Below are 14 crystals of space group P3m1 with their formation energy, effective hole mass and minimum direct gap. The values come from rev-vdW-DF2 calculations run in VASP. No calculation lies behind the mean atomic mass. It follows directly from the formula.

```
crystal      mean atomic mass (u)  formation energy (eV/atom)  hole mass (mₑ)  minimum direct gap (eV)
WMo2O6                       52.4                      -2.076           0.509                     1.27
CaPb2I6                     135.1                      -1.280           1.034                     2.29
HfSnSeS3                     78.7                      -1.027           0.311                     1.39
HgPb2I6                     152.9                      -0.790           0.904                     1.47
ScGeBi3S7                    80.7                      -0.759           0.696                     0.89
Mo4TeSe4S3                   77.0                      -0.736           1.132                     0.69
ZrSn3Se5S3                   78.2                      -0.673           0.685                     0.83
Mo2TeSe2S                    84.9                      -0.629           1.011                     0.75
AlGa2BN4                     29.2                      -0.560           0.834                     2.52
Ga5In3Se6S2                  76.9                      -0.548           0.202                     0.56
Sn3Se2S4                     71.4                      -0.445           0.642                     1.01
ScGeSb3Te7                  114.7                      -0.345           0.128                     0.45
Ag2PbPI                     116.2                      -0.145           0.333                     0.69
Ge2BiAsTe5                  118.6                      -0.100           0.056                     0.41
```

- Among these crystals, AlGa2BN4 has the largest minimum direct gap (2.52 eV) and Ge2BiAsTe5 the smallest minimum direct gap (0.41 eV).
- As a rule here, the minimum direct gap is smaller in crystals whose formation energy is higher.
- Not every crystal fits. Sn3Se2S4 has the higher formation energy (-0.445 eV/atom, against -0.736 eV/atom for Mo4TeSe4S3) but the larger minimum direct gap (1.01 eV, against 0.69 eV).
- Likewise, AlGa2BN4 has a higher formation energy than WMo2O6 (-0.560 eV/atom against -2.076 eV/atom), while its minimum direct gap is larger (2.52 eV against 1.27 eV).
- Splitting the table helps here. The 4 crystals that contain tellurium have a mean minimum direct gap of 0.57 eV, the others one of 1.29 eV.

These are calculated crystals, and the calculations do not show that all of them can be made. Some have never existed outside of paper.